Crystals that contain aluminium: computed effective electron mass, minimum direct gap and effective hole mass

For 6 crystals that contain aluminium, effective electron mass, minimum direct gap and effective hole mass were calculated with RPBE in VASP 6.6.1. The table sums up what came out. Structural relaxation was done separately and earlier, with PBEsol. Keep in mind that the mean atomic mass is taken from the formula rather than calculated.

```
crystal	electron mass (mₑ)	mean atomic mass (u)	minimum direct gap (eV)	hole mass (mₑ)
Al6Sb3AsP2 (Pmm2)	0.28	55	0.9	0.254
Al2AsP (R3m)	0.33	40	2.3	0.294
AlBiO3 (R3c)	0.42	57	3.1	1.619
YAlN2 (P3m1)	0.32	36	2.7	1.778
Al4SiO8 (C2/m)	0.40	20	4.7	4.499
YSc2Al2N5 (R-3m)	0.31	30	1.5	0.446
```

Sorting by minimum direct gap mostly sorts by effective electron mass as well: crystals with a larger minimum direct gap generally show a larger effective electron mass. The trend breaks for YAlN2 and Al2AsP. With 2.7 eV against 2.3 eV, the minimum direct gap of YAlN2 is larger, while its effective electron mass of 0.32 mₑ is smaller than the 0.33 mₑ of Al2AsP. The largest effective electron mass in the table belongs to AlBiO3, at 0.42 mₑ, and the smallest to Al6Sb3AsP2, at 0.28 mₑ.